# Results for crystals that contain nitrogen: Fermi velocity and density of states near the Fermi level

For 11 crystals that contain nitrogen, the Fermi velocity and density of states near the Fermi level were calculated in Quantum ESPRESSO at the LDA level and are listed in the table. Before these calculations, all structures had been relaxed with r2SCAN. Unlike the other columns, the mean atomic mass needs no calculation and follows from the formula.

```
crystal,structure,mean Fermi velocity (×10⁵ m/s),DOS within 0.2 eV of the Fermi level (states/eV per atom),mean atomic mass (u)
Ti2N,R-3m,2.91,0.836,36.58
WN,wurtzite,3.90,0.696,98.92
TiVN2,P4/mmm,4.98,0.659,31.71
TcN,NiAs type,5.47,0.641,55.50
TaNbCN,Pmm2,3.65,0.540,74.97
VWN2,Imm2,3.95,0.510,65.70
ZrVCN,R3m,3.92,0.458,42.05
TiVCN,R3m,4.21,0.426,31.21
TiTaCN,R3m,6.49,0.339,63.71
AlMoN2,P-3m1,6.17,0.288,37.74
Zn2InN,R-3m,5.91,0.263,64.90
```

Of all entries, Ti2N reaches the highest density of states near the Fermi level with 0.836 states/eV per atom, while Zn2InN stays at 0.263 states/eV per atom, the lowest value listed. Crystals with a higher Fermi velocity mostly have a lower density of states near the Fermi level. An exception appears with TiVN2, whose Fermi velocity of 4.98 ×10⁵ m/s exceeds that of ZrVCN (3.92 ×10⁵ m/s). Its density of states near the Fermi level, 0.659 states/eV per atom, is nevertheless higher than that of ZrVCN, 0.458 states/eV per atom. TcN and VWN2 form a further exception. TcN's Fermi velocity is higher, at 5.47 ×10⁵ m/s against 3.95 ×10⁵ m/s, and still its density of states near the Fermi level is higher: 0.641 states/eV per atom against 0.510 states/eV per atom for VWN2. Close in Fermi velocity (3.90 ×10⁵ m/s against 3.92 ×10⁵ m/s), WN and ZrVCN still differ clearly in density of states near the Fermi level (0.696 states/eV per atom against 0.458 states/eV per atom).